The band gap and ionisation energy of 9 films that contain potassium appear in the table that follows. They come from calculations with PBE+D3(BJ), carried out in VASP. The crystal structures had been relaxed beforehand with PBEsol.

| crystal | crystal structure | film | band gap (eV) | ionisation energy (eV) |
|---|---|---|---|---|
| KNaLi2Te2(110) | Pmma | 9.3 Å | 2.059 | 4.2 |
| KHS(110) | P2_1/m | 9.5 Å | 3.237 | 4.6 |
| KAgSiO3(001) | C2/c | 10.0 Å | 2.173 | 3.9 |
| KCl(001) | rock salt | 9.3 Å | 5.016 | 6.2 |
| CsKBr2(11-20) | P-3m1 | 7.1 Å | 3.841 | 5.4 |
| KC(100) | Immm | 7.0 Å | 2.782 | 3.8 |
| KClO4(001) | Pnma | 7.3 Å | 5.644 | 7.5 |
| KF(110) | rock salt | 3.8 Å | 4.814 | 5.8 |
| K2Be2AsP(11-20) | P-6m2 | 7.6 Å | 1.564 | 3.7 |

Crystals with a higher ionisation energy tend, on the whole, to have a larger band gap as well. This does not hold for every pair. Although the ionisation energy of KNaLi2Te2(110) (4.2 eV) is higher than that of KC(100) (3.8 eV), the band gap of KNaLi2Te2(110) is smaller: 2.059 eV against 2.782 eV. Looking down the band gap column, the values run from 1.564 eV for K2Be2AsP(11-20) up to 5.644 eV for KClO4(001).